# Calculated change in volume per atom and distance to the site's neighbours of point defects in crystals that contain selenium

The table below gives change in volume per atom and distance to the site's neighbours for 15 point defects in crystals that contain selenium. All values were obtained from r2SCAN+D3(BJ)-ATM calculations carried out in the unnamed code.

```
crystal,crystal structure,defect,change in volume (%),mean distance to neighbours (Å)
Ga2In2Se3S,P3m1,8.33% As,-1.18,2.418
Zn5Cd2Se2S5,R3m,"Sb-doped, cell of 42 atoms",1.63,2.667
Cu2ZnSnSe4,I-4,"Nb-doped, cell of 40 atoms",2.68,2.488
In4SeS3,Pm,"N-doped, cell of 32 atoms",-4.54,2.124
Pt5Te2Se8,P-3m1,"Br-doped, cell of 45 atoms",0.96,2.743
Cu3PSe4,I-42m,"Si-doped, cell of 32 atoms",0.07,2.294
Mo2Te3Se,P3m1,"Br-doped, cell of 24 atoms",0.85,2.660
Cd2Hg3Te3Se2,Cm,"Sb-doped, cell of 30 atoms",0.85,2.732
InCuSe2,I-42d,"Pt-doped, cell of 32 atoms",-1.87,2.461
GaCuSe2,I-42d,"W-doped, cell of 40 atoms",1.85,2.416
In5AgSe4S4,P-42m,"Zr-doped, cell of 28 atoms",0.90,2.497
Bi2Se3,R-3m,"Ca-doped, cell of 35 atoms",-1.13,2.957
Sb2TeSe2,R3m,"S-doped, cell of 35 atoms",-0.50,2.950
TiNbW2Se4S4,P-6m2,25% Sb,1.34,2.887
SnSe2,CdI2 type,"Zr-doped, cell of 27 atoms",0.34,2.718
```

Among these crystals, Nb-doped Cu2ZnSnSe4 has the largest change in volume per atom, 2.68 %, and N-doped In4SeS3 the smallest, -4.54 %. The data give no clear sign that the change in volume per atom depends on the distance to the site's neighbours. The 4 crystals that contain indium have a mean change in volume per atom of -1.67 %, the others one of 0.81 %. The distance to the site's neighbours hardly distinguishes Nb-doped Cu2ZnSnSe4 from Pt-doped InCuSe2, with 2.488 Å and 2.461 Å. Their changes in volume per atom, however, are 2.68 % and -1.87 %.